# Computed band gaps, crystals of space group P3m1

For 14 crystals of space group P3m1 I calculated the band gaps with LDA (VWN), using FLEUR. The results are in the table. Before these calculations I had relaxed all crystal structures with PBEsol. The mean atomic mass column comes straight from the formula, not from the calculations.

| crystal | band gap (eV) | mean atomic mass (u) |
|---|---|---|
| HfNbW4C6 | 0.00 | 90 |
| PdPtTe2Se2 | 0.00 | 119 |
| AlCu2Ag | 0.00 | 65 |
| Nb3CrMoN5 | 0.00 | 50 |
| GaBP2 | 0.24 | 36 |
| ZnCd2HgS4 | 0.46 | 77 |
| ZnPbSe2 | 0.46 | 108 |
| Sc3Al2InN6 | 0.48 | 32 |
| Zn2CdHgS4 | 0.60 | 72 |
| Ga3AsP2 | 1.05 | 58 |
| AlGa2P3 | 1.44 | 43 |
| YAl2N3 | 2.17 | 31 |
| Mg3ZnO4 | 2.19 | 25 |
| AlBN2 | 4.06 | 16 |

On the whole, the band gap is smaller where the mean atomic mass is higher. I note ZnCd2HgS4 against Nb3CrMoN5 as an exception: the mean atomic mass is 77 u vs. 50 u, so the mean atomic mass of ZnCd2HgS4 is higher, while its band gap, 0.46 eV, is larger than the 0.00 eV I get for Nb3CrMoN5. Among the entries, 5 crystals contain aluminium. Their mean band gap is 1.63 eV, while the others average 0.56 eV. Measured band gaps are usually larger than those calculated with LDA (VWN).